## Calculated lattice parameter a, minimum optical phonon frequency and maximum zone-centre phonon frequency without LO shift of crystals of space group P6/mmm that contain selenium

Calculations with PET-OMAD-S, carried out in UPET 0.3.1, provide the lattice parameter a, minimum optical phonon frequency and maximum zone-centre phonon frequency without LO shift of the 6 crystals of space group P6/mmm that contain selenium listed below.

```
crystal,a (Å),min. optical phonon at Γ (cm⁻¹),"max. phonon at Γ, no LO shift (cm⁻¹)"
RbK3Se2,7.6090,-35.1,170.54
TeSeO6,7.2098,-201.8,887.96
ReSeO6,7.2042,-274.7,989.65
RbIn3Se2,6.5019,-50.0,136.91
MoSeO6,7.1547,-198.2,1007.24
WSe3,9.4441,-89.3,265.24
```

The lattice parameter a ranges from 6.5019 Å for RbIn3Se2 to 9.4441 Å for WSe3. Comparing minimum optical phonon frequency with lattice parameter a across the table does not reveal a consistent trend.

The phonon frequencies below follow the usual convention, in which an imaginary frequency is reported as a negative value. Where one appears, the structure is not stable in the form considered.